### Effective electron mass and mean nearest-neighbour distance computed for a set of single layers

For this entry we calculated the effective electron mass and mean nearest-neighbour distance of 9 single layers, using r2SCAN+D4 as implemented in VASP 6.6.1.

| crystal | electron mass (mₑ) | mean nearest-neighbour distance (Å) |
|---|---|---|
| Sb2AsPO8 | 1.031 | 1.6757 |
| Na2O | 0.645 | 2.2785 |
| Rb2O | 0.627 | 2.7526 |
| Sb2AsPS8 | 0.537 | 2.1560 |
| BiTeI | 0.206 | 3.1186 |
| Tl2O | 0.141 | 2.5353 |
| BiSbSe3 | 0.129 | 2.8554 |
| BiSbTe3 | 0.110 | 3.0562 |
| Bi2Te3 | 0.107 | 3.0977 |

Of all the entries, BiTeI has the largest mean nearest-neighbour distance, at 3.1186 Å, and Sb2AsPO8 has the smallest, at 1.6757 Å. Where the effective electron mass is larger, the mean nearest-neighbour distance is usually smaller. Take BiTeI (effective electron mass 0.206 mₑ, mean nearest-neighbour distance 3.1186 Å) and BiSbSe3 (effective electron mass 0.129 mₑ, mean nearest-neighbour distance 2.8554 Å). The first has the larger effective electron mass, but its mean nearest-neighbour distance is larger, which goes against the trend.